## Mean nearest-neighbour distance, maximum atomic spin moment and density of crystals that contain bismuth

Calculations with PBE in VASP provide the mean nearest-neighbour distance, maximum atomic spin moment and density of the 7 crystals that contain bismuth shown in the table below. It should be kept in mind that the mean atomic mass is determined by the formula, not by the calculations. PBE usually gives volumes slightly larger than measured, and hence densities slightly too low.

```
crystal            mean atomic mass (u)  mean nearest-neighbour distance (Å)  max. spin moment of an atom (μB)  density (g/cm³)
NaFe4BiO8 (R3m)                      42                                 1.99                             3.683            5.854
CrBiO4 (Cmcm)                        54                                 1.92                             1.221            6.809
Cr2BiSbO6 (R3)                       53                                 2.09                             2.842            6.865
LaFe2BiO6 (R3)                       56                                 2.05                             3.696            7.344
MnRhBiAs (P3m1)                     110                                 2.61                             3.688            9.186
Eu2HgBi (Heusler)                   178                                 3.44                             6.690            9.489
GaFe3Bi (R-3m)                       89                                 2.57                             2.207            9.584
```

GaFe3Bi stands at the upper end of the range, with a density of 9.584 g/cm³, and NaFe4BiO8 at the lower end, with 5.854 g/cm³. In general, the mean atomic mass increases with the density, although the correspondence is not strict. Cr2BiSbO6 departs from this trend. Its density is higher than that of CrBiO4 (6.865 g/cm³ against 6.809 g/cm³), yet its mean atomic mass is lower (53 u against 54 u). The relation used throughout is that density equals mean atomic mass divided by volume per atom, where a mass in u and a volume in Å³ give g/cm³ after multiplication by 1.6605. Separating out the 4 crystals that contain oxygen gives a mean density of 6.718 g/cm³ for this group and 9.420 g/cm³ for the others. Eu2HgBi and GaFe3Bi have nearly the same density, 9.489 g/cm³ and 9.584 g/cm³, yet clearly different values of mean atomic mass, 178 u and 89 u.